Crystals of space group P4/mmm, elastic constant C13, elastic constant C44 and maximum zone-centre phonon frequency without LO shift

For 18 crystals of space group P4/mmm, elastic constant C13, elastic constant C44 and maximum zone-centre phonon frequency without LO shift were calculated with EAM in LAMMPS, and the table gives the results.

```
crystal     C13 (GPa)  C44 (GPa)  max. phonon at Γ, no LO shift (cm⁻¹)
TaCo6Mo         175.5     111.87                                   290
Fe2Ni5Pt        153.7     107.74                                   301
Co2Ni5Pt        162.6     107.73                                   306
TiMo3           151.6     106.39                                   266
AlFe2Co3        130.8     103.11                                   321
Ni6PdPt         164.6      99.23                                   285
CoNi3           129.8      98.85                                   287
Co7Cu           146.7      97.31                                   313
Co6NiPt         161.6      96.02                                   303
Fe7Pd6Pt        161.0      86.02                                   242
ZrCu2Pd         137.1      80.88                                   262
Zr2CuPt         125.7      68.56                                   196
TiAg2Au         119.1      55.30                                   207
ZrAg5            96.7      51.69                                   191
NiAg2Au4Pt      139.9      51.58                                   177
Al6CuAg          86.9      43.40                                   286
Zr2TiAl          82.1      39.10                                   245
Al5Ag3           87.0      35.07                                   268
```

The elastic constant C13 is highest for TaCo6Mo and lowest for Zr2TiAl. Crystals with a higher elastic constant C13 mostly have a higher elastic constant C44 as well. Fe7Pd6Pt and AlFe2Co3 go against this tendency. The elastic constant C13 of Fe7Pd6Pt is 161.0 GPa and that of AlFe2Co3 is 130.8 GPa, but the elastic constant C44 of Fe7Pd6Pt, 86.02 GPa, is lower than that of AlFe2Co3, 103.11 GPa. Ni6PdPt and Fe2Ni5Pt are also an exception: Ni6PdPt has the higher elastic constant C13 (164.6 GPa against 153.7 GPa), yet its elastic constant C44 is lower (99.23 GPa against 107.74 GPa). For the 4 crystals that contain aluminium, the elastic constant C13 averages 96.7 GPa. The remaining crystals average 144.7 GPa.